# Calculated lattice parameter b and Poisson's ratio for crystals of space group Cmmm that contain oxygen

Calculations with SevenNet-l3i5+D3(BJ) in SevenNet 0.13.0 gave the lattice parameter b and Poisson's ratio for 6 crystals of space group Cmmm that contain oxygen, which are tabulated below.

```
crystal        b (Å)  Poisson's ratio
TiSiO4        6.3086            0.256
ZrGeO4        6.7188            0.297
HfGeO4        6.6482            0.286
GePbO4        6.7960            0.309
ZrHfO4        6.8971            0.313
RbHf2AlS4O2  10.0405            0.297
```

The calculations placed ZrHfO4 at the top of the range in Poisson's ratio, with 0.313, and TiSiO4 at the bottom, with 0.256. Across the table, the Poisson's ratio and the lattice parameter b mostly increased together. The comparison of GePbO4 with RbHf2AlS4O2 ran counter to this: a Poisson's ratio of 0.309 against 0.297 came with a lattice parameter b of 6.7960 Å against 10.0405 Å, so the lattice parameter b of GePbO4 was smaller.